**Exercise: minimum direct gaps for a set of crystals that contain chlorine**

Consider the following 14 crystals that contain chlorine. Their minimum direct gaps were calculated using GPAW at the RPBE level, and the results are given in the table. Before these calculations were made, each structure was relaxed using PBE. The mean atomic mass is simply worked out from the formula, and so stands apart from the calculated values.

\begin{tabular}{lrrr}
\hline
crystal & structure & mean atomic mass (u) & minimum direct gap (eV) \\
\hline
Li2ClF & P3m1 & 17.1 & 5.6 \\
Li6NCl3 & I4/m & 16.2 & 2.7 \\
Cs3BiSbCl9 & P3m1 & 74.9 & 2.9 \\
K2PtCl6 & Fm-3m & 54.0 & 1.8 \\
Cs3ICl2 & P-6m2 & 99.4 & 4.0 \\
Na3BiSbCl9 & P3m1 & 51.3 & 2.8 \\
K3BiSbCl9 & P3m1 & 54.8 & 2.9 \\
Rb3BiSbCl9 & P3m1 & 64.7 & 2.9 \\
GaCuPCl & R3m & 49.9 & 1.5 \\
Tl3ICl2 & P-6m2 & 135.2 & 2.2 \\
RbKCl2 & P4/mmm & 48.9 & 5.2 \\
BaCaCl2F2 & R-3m & 47.7 & 3.3 \\
CaPb2Cl6 & I4/mmm & 74.1 & 2.7 \\
Ba2CaCl6 & I4/mmm & 58.6 & 5.0 \\
\hline
\end{tabular}

Looking down the minimum direct gap column, the values run from 1.5 eV for GaCuPCl up to 5.6 eV for Li2ClF. The minimum direct gap does not follow the mean atomic mass in any obvious way here.